The volume per atom, Poisson's ratio, Young's modulus and Debye temperature of crystals that contain vanadium

Below are 11 crystals that contain vanadium. For each, the volume per atom, Poisson's ratio, Young's modulus and Debye temperature were calculated. The calculations used MACE-MPA-0+D3(BJ) in MACE.

| crystal | structure | volume per atom (Å³) | Poisson's ratio | Young's modulus (GPa) | elastic Debye temperature (K) |
|---|---|---|---|---|---|
| VAlO4 | Cmmm | 9.5 | 0.27 | 291 | 824.3 |
| VGaO4 | Cmmm | 10.1 | 0.31 | 222 | 631.2 |
| Li2NbVO6 | R-3 | 10.1 | 0.25 | 222 | 705.7 |
| ErYV2O8 | I-4 | 12.0 | 0.32 | 154 | 469.9 |
| Ti3VO8 | Cm | 12.0 | 0.35 | 147 | 559.7 |
| LuV2BiO8 | I-4 | 12.2 | 0.34 | 143 | 403.1 |
| Hf2TiVO8 | Cm | 13.4 | 0.36 | 113 | 370.5 |
| TiVP4O14 | P1 | 13.1 | 0.24 | 86 | 491.0 |
| VCu3SeS3 | R3m | 19.3 | 0.25 | 76 | 321.1 |
| VCu3Se3S | R3m | 20.2 | 0.24 | 66 | 273.5 |
| MgTaVO6 | Amm2 | 16.2 | 0.37 | 50 | 284.1 |

- VAlO4 has the highest Young's modulus in the table, at 291 GPa. MgTaVO6 has the lowest, at 50 GPa.
- In most pairs of crystals, the one with the larger volume per atom has the lower Young's modulus.
- Check Hf2TiVO8 and TiVP4O14 for yourself. Hf2TiVO8 has the larger volume per atom (13.4 Å³, against 13.1 Å³ for TiVP4O14), yet its Young's modulus (113 GPa) is higher than that of TiVP4O14 (86 GPa).

These calculations do not tell whether each crystal can be made. Some of them are only hypothetical.